### Defect formation energy, maximum shift of a host atom and maximum gap near the Fermi level of point defects in crystals that contain selenium

Each of the 15 point defects in crystals that contain selenium in the table was calculated with r2SCAN using VASP 6.6.1, and the columns give their defect formation energy, maximum shift of a host atom and maximum gap near the Fermi level.

| crystal | crystal structure | defect | defect formation energy (eV) | max. shift of a host atom (Å) | max. gap near the Fermi level (eV) |
|---|---|---|---|---|---|
| Rb2Li2SeS | P2_1/m | Se interstitial, cell of 25 atoms | 0.99 | 1.237 | 3.02 |
| MgPbTeSe | R3m | Se vacancy, cell of 27 atoms | 2.88 | 0.403 | 0.97 |
| Mg8TeSe3S4 | P3m1 | S vacancy (site 3 of 4), cell of 47 atoms | 4.91 | 0.331 | 1.95 |
| Al2CdSe4 | I-4 | Cd interstitial, cell of 36 atoms | 3.37 | 0.318 | 2.51 |
| Cd2SeS | P3m1 | Cd vacancy (next to 3 S and 1 Se), cell of 35 atoms | 4.22 | 0.233 | 1.44 |
| ZnCd3Se4 | P-43m | Zn interstitial, cell of 33 atoms | 2.11 | 0.164 | 0.85 |
| Na3BiSe4 | I-43m | Se-on-Bi antisite, cell of 32 atoms | 1.32 | 0.156 | 0.96 |
| Hf2Sn2SeS7 | Cm | Se-on-S antisite (site 1 of 5), cell of 24 atoms | 0.35 | 0.139 | 0.48 |
| Mg2BeSeS2 | P3m1 | Se-on-S antisite (next to 3 Be and 1 Mg), cell of 24 atoms | 0.13 | 0.115 | 3.06 |
| Zn3SeS2 | C222_1 | Se-on-S antisite (site 2 of 2), cell of 24 atoms | 0.31 | 0.088 | 2.37 |
| Al2TeSe | – | Se-on-Te antisite, sheet, cell of 36 atoms | −0.91 | 0.088 | 2.12 |
| Cd3SeS2 | Imm2 | S-on-Se antisite, cell of 30 atoms | −0.09 | 0.086 | 1.33 |
| GeSnSeS | R3m | Se-on-S antisite, cell of 28 atoms | 0.03 | 0.079 | 0.38 |
| Pb6SeS5 | P2/m | Se-on-S antisite (site 3 of 3), cell of 24 atoms | 0.00 | 0.052 | 0.64 |
| Ga2BiSe4 | P4/nnc | Ga interstitial, cell of 29 atoms | 1.33 | 0.049 | 1.61 |

- As a rule, though not always, a crystal with a larger maximum shift of a host atom also has a higher defect formation energy.
- The trend does not hold for the Se-on-S antisite in Mg2BeSeS2 and the Ga interstitial in Ga2BiSe4. With 0.115 Å, the Se-on-S antisite in Mg2BeSeS2 has the larger maximum shift of a host atom (against 0.049 Å for the Ga interstitial in Ga2BiSe4), but its defect formation energy is lower: 0.13 eV against 1.33 eV.
- Of the crystals listed, the S vacancy in Mg8TeSe3S4 has the highest defect formation energy, 4.91 eV, and the Se-on-Te antisite in Al2TeSe the lowest, −0.91 eV.

Each defect is neutral, and its energy is given for atoms exchanged with the pure elements.